Computed values of band gaps for crystals that contain germanium

This table holds calculated band gaps for 8 crystals that contain germanium. I ran the calculations in VASP 6.6.1 at the PBEsol level. The column with the mean atomic mass is taken from the formula, not from the calculations.

| crystal | mean atomic mass (u) | band gap (eV) |
|---|---|---|
| SiGe3 (R-3m) | 61.49 | 0.22 |
| Fe3Ge (Cu3Au type) | 60.04 | 0.00 |
| Ni3Ge (Cu3Au type) | 62.18 | 0.00 |
| Si3Ge (R-3m) | 39.22 | 0.31 |
| SiGe (Pmma) | 50.36 | 0.29 |
| Cd3Ge2 (P-6m2) | 96.50 | 0.00 |
| HfGe (zinc blende) | 125.56 | 0.08 |
| SiGe (P-6m2) | 50.36 | 0.28 |

- In most pairs of crystals, the one with the larger band gap has the lower mean atomic mass.
- One deviation concerns HfGe and Fe3Ge: with 0.08 eV against 0.00 eV, HfGe has the larger band gap, yet its mean atomic mass, 125.56 u, is higher than the 60.04 u of Fe3Ge.
- The 4 crystals that contain silicon have a mean band gap of 0.28 eV, the others one of 0.02 eV.